Listed below are the distance to the site's neighbours and change in volume per atom of 8 point defects in crystals that contain tin, as calculated with r2SCAN in VASP 6.6.1.

```
crystal     crystal structure                      defect  mean distance to neighbours (Å)  change in volume (%)
Cs2SnCl6                Fm-3m                      25% Ba                             3.55                -4.061
Nb3Sn                   Pm-3n  In-doped, cell of 32 atoms                             2.97                 0.032
ZrPtSn           half-Heusler  Pb-doped, cell of 48 atoms                             2.82                 0.252
Si2Ge2SnC                P3m1                    12.5% Ga                             2.38                 0.403
Nb2SnC               P6_3/mmc   B-doped, cell of 32 atoms                             2.24                 0.407
Si6SnC7                   R3m                     4.76% B                             2.04                 0.530
SiGe2Sn3N8                 Pm                     6.25% C                             1.94                 0.949
Cu2HgSnSe4              I-42m                      25% Mn                             2.54                 3.916
```

The largest distance to the site's neighbours in the table belongs to Cs2SnCl6 with 25% Ba, at 3.55 Å, and the smallest to SiGe2Sn3N8 with 6.25% C, at 1.94 Å. Sorting by change in volume per atom brings out a trend: the distance to the site's neighbours is mostly smaller where the change in volume per atom is larger, even if not in every case.

Not every pair follows this. Cu2HgSnSe4 with 25% Mn has a larger change in volume per atom than B-doped Nb2SnC, 3.916 % against 0.407 %, yet its distance to the site's neighbours is larger: 2.54 Å against 2.24 Å. Averaged over the 3 crystals that contain silicon, the distance to the site's neighbours is 2.12 Å, against 2.82 Å for the rest.